The table below gives the effective hole mass, density, formation energy and volume per atom of 10 crystals that contain cadmium, as calculated with PBE+D3(BJ) in VASP 6.6.1.

```
crystal            hole mass (mₑ)  density (g/cm³)  formation energy (eV/atom)  volume per atom (Å³)
MgCdGeSnO6 (R3)               2.0            6.283                     -1.8164                11.207
Mg2CdCl6 (P-31m)              1.7            2.991                     -1.7201                23.055
MgCdSn2O4 (Pm)                1.2            5.501                     -1.4995                16.531
Rb2CdI3Cl (Immm)              1.4            4.102                     -1.4372                40.449
In2Cd2O5 (P-3m1)              1.6            7.272                     -1.2934                13.560
Cd2Bi2BrClO4 (Pm)             2.2            6.913                     -1.2504                19.747
CdHg3I2Br6 (Pmm2)             0.6            5.694                     -0.6981                35.176
ZnCdHg2I8 (I-42m)             0.6            5.643                     -0.6978                39.094
Zn2CdHgS4 (P3m1)              0.4            5.308                     -0.6117                22.370
ZnBe2CdTe4 (Cm)               0.3            5.607                     -0.2961                26.142
```

Of all crystals listed, Cd2Bi2BrClO4 has the largest effective hole mass, at 2.2 mₑ, and ZnBe2CdTe4 the smallest, at 0.3 mₑ. Where the formation energy is higher, the effective hole mass is mostly smaller. Against this tendency, Cd2Bi2BrClO4 has a higher formation energy than MgCdSn2O4 (-1.2504 eV/atom against -1.4995 eV/atom) and still a larger effective hole mass (2.2 mₑ against 1.2 mₑ). Averaged over the 3 crystals that contain zinc, the effective hole mass comes to 0.4 mₑ. The other crystals give a mean of 1.5 mₑ.